**Calculated maximum zone-centre phonon frequency without LO shift, Debye temperature, bulk modulus and Poisson's ratio of crystals that contain silicon**

Given below are maximum zone-centre phonon frequency without LO shift, Debye temperature, bulk modulus and Poisson's ratio of 11 crystals that contain silicon, as calculated with PET-OMAD-S using UPET.

```json
[
  {"crystal": "ZrSiGeC (R3m)", "max. phonon at Γ, no LO shift (cm⁻¹)": 673.75, "elastic Debye temperature (K)": 269, "bulk modulus (GPa)": 110.0, "Poisson's ratio": 0.41},
  {"crystal": "ZrTi3Si4 (Pmmm)", "max. phonon at Γ, no LO shift (cm⁻¹)": 374.32, "elastic Debye temperature (K)": 397, "bulk modulus (GPa)": 126.7, "Poisson's ratio": 0.35},
  {"crystal": "ZrSi (Pnma)", "max. phonon at Γ, no LO shift (cm⁻¹)": 390.69, "elastic Debye temperature (K)": 505, "bulk modulus (GPa)": 133.2, "Poisson's ratio": 0.22},
  {"crystal": "Zr2TiNbSi8 (Amm2)", "max. phonon at Γ, no LO shift (cm⁻¹)": 449.51, "elastic Debye temperature (K)": 576, "bulk modulus (GPa)": 135.9, "Poisson's ratio": 0.22},
  {"crystal": "Ti3Nb3Si4 (Amm2)", "max. phonon at Γ, no LO shift (cm⁻¹)": 465.15, "elastic Debye temperature (K)": 557, "bulk modulus (GPa)": 159.0, "Poisson's ratio": 0.24},
  {"crystal": "Cd2SiGeN4 (P2_1)", "max. phonon at Γ, no LO shift (cm⁻¹)": 892.41, "elastic Debye temperature (K)": 501, "bulk modulus (GPa)": 166.4, "Poisson's ratio": 0.30},
  {"crystal": "Ta3Al2Si2C3 (R3m)", "max. phonon at Γ, no LO shift (cm⁻¹)": 698.22, "elastic Debye temperature (K)": 464, "bulk modulus (GPa)": 177.8, "Poisson's ratio": 0.27},
  {"crystal": "NbReSi4 (C2/m)", "max. phonon at Γ, no LO shift (cm⁻¹)": 401.63, "elastic Debye temperature (K)": 585, "bulk modulus (GPa)": 194.6, "Poisson's ratio": 0.20},
  {"crystal": "TaPdSi (Pnma)", "max. phonon at Γ, no LO shift (cm⁻¹)": 392.46, "elastic Debye temperature (K)": 347, "bulk modulus (GPa)": 203.2, "Poisson's ratio": 0.33},
  {"crystal": "VW4Si10 (I4/mmm)", "max. phonon at Γ, no LO shift (cm⁻¹)": 424.05, "elastic Debye temperature (K)": 594, "bulk modulus (GPa)": 206.2, "Poisson's ratio": 0.19},
  {"crystal": "NbV3SiC3 (Immm)", "max. phonon at Γ, no LO shift (cm⁻¹)": 679.97, "elastic Debye temperature (K)": 626, "bulk modulus (GPa)": 229.8, "Poisson's ratio": 0.31}
]
```

- The Poisson's ratio ranges from 0.19 for VW4Si10 to 0.41 for ZrSiGeC.
- Where the Debye temperature is higher, the Poisson's ratio is usually lower.
- Against this trend, the Poisson's ratio of NbV3SiC3 (0.31) is higher than that of ZrSi (0.22), even though the Debye temperature of NbV3SiC3 (626 K) is higher than that of ZrSi (505 K).
- Averaged over the 3 crystals that contain carbon, the Poisson's ratio is 0.33. Over the remaining crystals it is 0.26.

Calculations of this kind do not show whether all of these crystals can be made. Some exist only on paper.